So we have 15 films that contain phosphorus. For each, the table shows the ionisation energy, electron affinity and band gap, calculated with PBE+D3. The code was SIESTA. The geometries here were relaxed with PBE first. These calculations used them as they were.

<table>
<tr><th>crystal</th><th>crystal structure</th><th>film</th><th>ionisation energy (eV)</th><th>electron affinity (eV)</th><th>band gap (eV)</th></tr>
<tr><td>Al3As2P(11-20)</td><td>P3m1</td><td>6.0 Å</td><td>5.2</td><td>4.931</td><td>0.3</td></tr>
<tr><td>InBSbP(11-20)</td><td>P3m1</td><td>5.9 Å</td><td>4.7</td><td>4.435</td><td>0.3</td></tr>
<tr><td>Al5As4P(11-20)</td><td>R3m</td><td>6.0 Å</td><td>5.3</td><td>4.951</td><td>0.3</td></tr>
<tr><td>Al2GaP3(100)</td><td>I-4m2</td><td>5.8 Å</td><td>5.4</td><td>4.930</td><td>0.5</td></tr>
<tr><td>ZnGeP2(110)</td><td>I-42d</td><td>7.8 Å</td><td>5.3</td><td>4.581</td><td>0.7</td></tr>
<tr><td>AlIn4As4P(11-20)</td><td>R3m</td><td>8.6 Å</td><td>5.0</td><td>3.866</td><td>1.2</td></tr>
<tr><td>GaP(110)</td><td>zinc blende</td><td>11.7 Å</td><td>5.2</td><td>3.989</td><td>1.2</td></tr>
<tr><td>AlGa4P5(100)</td><td>I-4</td><td>17.4 Å</td><td>4.5</td><td>3.314</td><td>1.2</td></tr>
<tr><td>Ga5As3P2(11-20)</td><td>R3m</td><td>8.0 Å</td><td>5.0</td><td>3.804</td><td>1.2</td></tr>
<tr><td>Al2AsP(010)</td><td>Cm</td><td>7.9 Å</td><td>5.4</td><td>4.110</td><td>1.3</td></tr>
<tr><td>GaAlP2(010)</td><td>Pmc2_1</td><td>20.2 Å</td><td>5.3</td><td>3.955</td><td>1.4</td></tr>
<tr><td>AlIn4P5(100)</td><td>Imm2</td><td>8.3 Å</td><td>5.3</td><td>3.808</td><td>1.5</td></tr>
<tr><td>GaInAsP(11-20)</td><td>P3m1</td><td>8.3 Å</td><td>5.1</td><td>3.627</td><td>1.5</td></tr>
<tr><td>GaIn2P3(100)</td><td>I-4m2</td><td>4.1 Å</td><td>5.3</td><td>3.702</td><td>1.6</td></tr>
<tr><td>AlInP2(11-20)</td><td>R3m</td><td>4.0 Å</td><td>5.7</td><td>3.526</td><td>2.1</td></tr>
</table>

Now compare the electron affinity with the band gap. A larger electron affinity mostly comes with a smaller band gap. Here's an exception. The electron affinity of AlIn4P5(100), 3.808 eV, is larger than the 3.314 eV of AlGa4P5(100). Even so, the band gap of AlIn4P5(100) is larger: 1.5 eV, where AlGa4P5(100) has 1.2 eV. Put GaAlP2(010) and Ga5As3P2(11-20) side by side as well. Electron affinity: 3.955 eV for GaAlP2(010), 3.804 eV for Ga5As3P2(11-20). So GaAlP2(010) is the one with the larger electron affinity. Band gap: 1.4 eV for GaAlP2(010), 1.2 eV for Ga5As3P2(11-20). Here the band gap of GaAlP2(010) is the larger one.